VASP was used with PBE to calculate the band gap, elastic constant C33 and formation energy of the 17 crystals that contain sodium tabulated below.

| crystal | structure | band gap (eV) | C33 (GPa) | formation energy (eV/atom) |
|---|---|---|---|---|
| NaCuI2 | P4/mmm | 0.000 | 41.14 | -0.607 |
| NaLiV2O4 | P-3m1 | 0.809 | 311.77 | -2.260 |
| NaScPd2 | P4/mmm | 0.000 | 62.05 | -0.565 |
| NaMgAs | P6_3/mmc | 0.433 | 14.06 | -0.516 |
| NaTl2 | P6/mmm | 0.000 | 23.28 | -0.066 |
| Na2LiSn | P6_3/mmc | 0.000 | 30.06 | -0.174 |
| NaLiAl2Se4 | P4/mmm | 0.000 | 140.70 | -0.702 |
| NaBiF4 | R-3m | 4.471 | 52.89 | -2.529 |
| RbNaTa2O6 | P4/mmm | 2.135 | 414.06 | -2.614 |
| Na2TaNbO6 | P4/m | 1.935 | 437.07 | -2.597 |
| NaAgO | P4/mmm | 0.000 | 272.45 | -0.736 |
| NaInS | P4/mmm | 0.000 | 99.96 | -0.484 |
| NaNbO3 | P4/mbm | 1.660 | 417.72 | -2.534 |
| NaCuHg | P-6m2 | 0.000 | 18.96 | 0.047 |
| NaAsSeS | R3m | 0.934 | 69.05 | -0.516 |
| KNaTaNbO6 | R3 | 2.271 | 226.02 | -2.600 |
| NaAgS | I4/mmm | 1.832 | 47.01 | -0.626 |

As a rule, though not without exception, a higher elastic constant C33 is accompanied by a lower formation energy in this set. The trend does not hold for NaInS and NaCuI2. Although NaInS has the higher elastic constant C33 of the two (99.96 GPa versus 41.14 GPa), its formation energy of -0.484 eV/atom is higher than that of NaCuI2 (-0.607 eV/atom). Across the set, elastic constant C33 ranges from 14.06 GPa for NaMgAs to 437.07 GPa for Na2TaNbO6.